Calculated outward shift of the neighbours, maximum atomic spin moment and maximum shift of a host atom across point defects in crystals that contain aluminium

Calculations with PBE in VASP supply the outward shift of the neighbours, maximum atomic spin moment and maximum shift of a host atom of the 7 point defects in crystals that contain aluminium gathered in the following table.

| crystal | crystal structure | defect | mean outward shift of neighbours (Å) | max. spin moment of an atom (μB) | max. shift of a host atom (Å) |
|---|---|---|---|---|---|
| Al5Co4Ni | P4/m | Co vacancy, cell of 29 atoms | −0.08 | 0.12 | 0.092 |
| Al2Co | CdI2 type | Co-on-Al antisite, cell of 27 atoms | −0.06 | 0.86 | 0.117 |
| Al2AsP | R3m | Al-on-As antisite, +1.2% biaxial strain in the (0001) plane, cell of 28 atoms | 0.10 | 0.15 | 0.114 |
| Al6Co5Ru | P4/mmm | Al-on-Co antisite (site 2 of 3), cell of 24 atoms | 0.12 | 0.18 | 0.116 |
| MgAlInO4 | R3m | In vacancy, cell of 27 atoms | 0.22 | 0.51 | 0.354 |
| AlGa3InN5 | Cm | Ga vacancy (site 1 of 3), cell of 29 atoms | 0.23 | 0.43 | 0.269 |
| Al2GaInO6 | Cm | Al vacancy (6-fold site), cell of 29 atoms | 0.32 | 0.53 | 0.468 |

Between the Co vacancy in Al5Co4Ni and the Co-on-Al antisite in Al2Co lies the full spread in maximum atomic spin moment, from 0.12 μB to 0.86 μB. A larger maximum atomic spin moment is, for the most part, accompanied by a larger maximum shift of a host atom. For the Co-on-Al antisite in Al2Co, the maximum atomic spin moment of 0.86 μB exceeds the 0.51 μB of the In vacancy in MgAlInO4, yet its maximum shift of a host atom is smaller, 0.117 Å against 0.354 Å, contrary to the trend.